Calculated Poisson's ratio, density, elastic constant C11 and effective hole mass for crystals that contain germanium

The table lists Poisson's ratio, density, elastic constant C11 and effective hole mass for 9 crystals that contain germanium, calculated with PBE in VASP 6.6.1.

```
crystal                Poisson's ratio  density (g/cm³)  C11 (GPa)  hole mass (mₑ)
Ga2Ge2O7 (Fd-3m)                0.3851             5.99        423             1.6
CaMgGe (half-Heusler)           0.2200             2.90         93             1.0
SiGeC6 (P-4m2)                  0.1475             4.27        594             0.4
MgZnSiGeO6 (R3)                 0.2946             4.91        359             2.7
SiGe (zinc blende)              0.1967             3.82        131             0.1
ZnGeN2 (R-3m)                   0.3114             6.99        400             0.6
HfPtGe (half-Heusler)           0.3212            12.61        207             0.3
ZrPtGe (half-Heusler)           0.3183             9.99        203             0.4
GeSe2 (I-42d)                   0.2223             4.31         28             0.5
```

- The Poisson's ratio ranges from 0.1475 for SiGeC6 to 0.3851 for Ga2Ge2O7.
- As a rule, though not without exceptions, the Poisson's ratio is higher for crystals whose density is higher.
- A departure from this pattern is seen for SiGeC6 and CaMgGe. Their densities are 4.27 g/cm³ and 2.90 g/cm³, so SiGeC6 has the higher density, but the Poisson's ratios are 0.1475 and 0.2200, so the Poisson's ratio of SiGeC6 is lower.
- Averaged over the 3 crystals that contain silicon, the Poisson's ratio is 0.2129, while the remaining crystals average 0.2964.